**Calculated substitution energy, distance to the site's neighbours and change in volume per atom of point defects in crystals that contain phosphorus**

The following table holds 10 point defects in crystals that contain phosphorus. For each of them the substitution energy, distance to the site's neighbours and change in volume per atom were calculated with PET-OMat-S, and the program used was UPET.

```
crystal     crystal structure                                                              defect  substitution energy (eV)  mean distance to neighbours (Å)  change in volume (%)
Au2PbP2                  Cmcm                                          Sn-doped, cell of 30 atoms                      0.61                           2.5628                   4.0
YP                  rock salt                                          Ba-doped, cell of 32 atoms                      2.85                           3.0058                   2.9
K2PH4N                     Pm                                          Rb-doped, cell of 32 atoms                      0.04                           3.3977                   1.7
CdGeP2                    R3m                                          In-doped, cell of 28 atoms                     -0.48                           2.6354                   0.9
In6Sb2As3P               P3m1                                          Sn-doped, cell of 36 atoms                      0.27                           2.7620                   0.5
In4SbAsP2               P-42m                                          Sn-doped, cell of 32 atoms                      0.84                           2.7693                   0.2
Ga5InAs5P                P3m1                                           S-doped, cell of 36 atoms                     -0.12                           2.5272                   0.0
Cr2WP3                  P-6m2                                          Fe-doped, cell of 24 atoms                      0.51                           2.3253                  -0.1
Zn2PBr                    R3m  Si-doped, +1% biaxial strain in the (0001) plane, cell of 28 atoms                      1.85                           2.3780                  -0.3
Cd2Sn2Sb3P                 C2                                          In-doped, cell of 32 atoms                      0.00                           2.7860                  -0.3
```

The substitution energy ranges from -0.48 eV for In-doped CdGeP2 up to 2.85 eV for Ba-doped YP. We find no clear connection between the substitution energy and the change in volume per atom of these crystals. Defect energies are for atoms exchanged with the pure elements, and the defects are neutral.